## Values of Debye temperature and shear modulus calculated for crystals of space group Amm2

Calculated values of Debye temperature and shear modulus for 11 crystals of space group Amm2 are collected in the table. All calculations used MACE-MPA-0 and were run in MACE 0.3.16.

\begin{tabular}{lrr}
\hline
crystal & elastic Debye temperature (K) & shear modulus (GPa) \\
\hline
Mg2ZnCdSeS3 & 275.1 & 20 \\
Si3Ge3SnC & 298.1 & 26 \\
Al3GaSb2As2 & 287.1 & 28 \\
MgSnSeC & 300.1 & 29 \\
AlInAs2 & 285.4 & 32 \\
Li8TiSnO8 & 562.8 & 42 \\
TiAl4Co & 511.7 & 58 \\
RuW3Mo2 & 339.5 & 96 \\
FeCo2Mo3B3 & 575.6 & 125 \\
Co5IrW2 & 460.5 & 148 \\
FeCoB2 & 758.8 & 151 \\
\hline
\end{tabular}

Among these crystals, the Debye temperature is highest for FeCoB2 (758.8 K) and lowest for Mg2ZnCdSeS3 (275.1 K). Crystals with a higher Debye temperature tend to have a higher shear modulus as well. The trend does not hold for Si3Ge3SnC relative to AlInAs2. The Debye temperature is higher for Si3Ge3SnC (298.1 K) than for AlInAs2 (285.4 K), while the shear modulus is lower for Si3Ge3SnC (26 GPa) than for AlInAs2 (32 GPa). Crystals that contain cobalt, 4 in number, average 576.6 K in Debye temperature, while the remainder average 335.4 K.